**Density, band gap and volume per atom for crystals of three elements: calculated values**

Below, the density, band gap and volume per atom are listed for 9 crystals of three elements. These values were obtained from calculations with r2SCAN in VASP 6.6.1.

```
crystal         structure  density (g/cm³)  band gap (eV)  volume per atom (Å³)
MgZn7O8              P3m1            5.337           1.53                  11.9
InB3As4             P-43m            5.406           0.08                  17.2
BiS2N                R-3m            6.665           0.00                  17.9
SrCuS2             P4/nmm            4.229           0.00                  21.1
Ga2AsP                R3m            4.745           1.44                  21.5
RbZnCl3  cubic perovskite            3.547           2.19                  24.1
RbZnBr3  cubic perovskite            4.485           0.77                  28.9
RbZnI3   cubic perovskite            4.712           0.00                  37.5
NaCdI3   cubic perovskite            4.134           0.16                  41.5
```

The density is highest for BiS2N (6.665 g/cm³) and lowest for RbZnCl3 (3.547 g/cm³). The density and the volume per atom broadly run in opposite directions: the crystals with a higher density mostly have a smaller volume per atom. An exception is seen with BiS2N and MgZn7O8: BiS2N has the higher density (6.665 g/cm³ against 5.337 g/cm³), yet its volume per atom (17.9 Å³) is larger than that of MgZn7O8 (11.9 Å³). The higher density of BiS2N compared with MgZn7O8 is explained by the mean atomic mass, which is 72 u for BiS2N and 38 u for MgZn7O8. Since density is mean atomic mass over volume per atom, this more than makes up for the larger volume per atom of BiS2N. A mean density of 4.248 g/cm³ is found for the 3 crystals that contain rubidium, compared with 5.086 g/cm³ for the rest.